The table lists change in volume per atom and maximum gap near the Fermi level for 8 point defects in crystals that contain magnesium, calculated with PBEsol in VASP.

\begin{tabular}{lrrrr}
\hline
crystal & crystal structure & defect & change in volume (\%) & max. gap near the Fermi level (eV) \\
\hline
Mg2SiGeO6 & R3 & Bi-doped, cell of 40 atoms & 5.9 & 3.2 \\
Mg3B2O6 & Pnnm & In-doped, cell of 44 atoms & 2.8 & 3.1 \\
LiMgVO4 & Cmcm & Cd-doped, cell of 28 atoms & 3.7 & 3.0 \\
Mg2ZnO3 & I4/mmm & 10\% Li, +1.6\% biaxial strain in the (001) plane & -0.7 & 2.7 \\
MgZn4SeS4 & R3m & P-doped, cell of 30 atoms & 0.1 & 1.7 \\
Mg3Zn4Se4S3 & Imm2 & 25\% P & -2.0 & 1.5 \\
Mg3Zn2O5 & R-3m & P-doped, cell of 40 atoms & 4.5 & 1.1 \\
MgCd3O4 & Amm2 & La-doped, cell of 32 atoms & 3.5 & 0.4 \\
\hline
\end{tabular}

Across the table, the maximum gap near the Fermi level ranges from 0.4 eV for La-doped MgCd3O4 to 3.2 eV for Bi-doped Mg2SiGeO6. No clear relation between change in volume per atom and maximum gap near the Fermi level is seen in this table.